We calculated the Drude plasma energy and c-axis product of resistivity and mean free path of 15 crystals of space group I4/mmm. The method was PBEsol. The calculations ran in the unnamed plane-wave code. The mean atomic mass was not calculated. It is taken from the formula.

| crystal | Drude plasma energy (eV) | c-axis product of resistivity and mean free path (×10⁻¹⁶ Ω m²) | mean atomic mass (u) |
|---|---|---|---|
| Au3Pt | 6.80 | 9.655 | 196 |
| Pt2Rh | 8.28 | 3.635 | 164 |
| TaAs2 | 8.29 | 7.698 | 110 |
| YIr2Si2 | 4.43 | 11.296 | 106 |
| NbPd2 | 4.33 | 10.623 | 102 |
| TiIn2 | 3.29 | 28.297 | 93 |
| BaRu2P2 | 3.38 | 28.209 | 80 |
| V3Pd2 | 4.57 | 17.928 | 73 |
| YPd2Si2 | 5.42 | 7.465 | 72 |
| CaPd2P2 | 5.08 | 9.375 | 63 |
| Ti3Ag | 3.66 | 15.671 | 63 |
| AlCu3 | 8.38 | 7.560 | 54 |
| LaNi2B2C | 4.68 | 18.536 | 48 |
| Al4Ag | 9.10 | 10.068 | 43 |
| Sc2AlC2 | 4.62 | 10.365 | 28 |

As a rule, a higher Drude plasma energy goes with a smaller c-axis product of resistivity and mean free path in this table. Compare Al4Ag with YPd2Si2. Al4Ag has a Drude plasma energy of 9.10 eV, YPd2Si2 one of 5.42 eV. Still, Al4Ag has a larger c-axis product of resistivity and mean free path, with 10.068 ×10⁻¹⁶ Ω m² against 7.465 ×10⁻¹⁶ Ω m². Split the table into two groups. The 3 crystals that contain aluminium have a mean Drude plasma energy of 7.37 eV. The rest have a mean of 5.18 eV.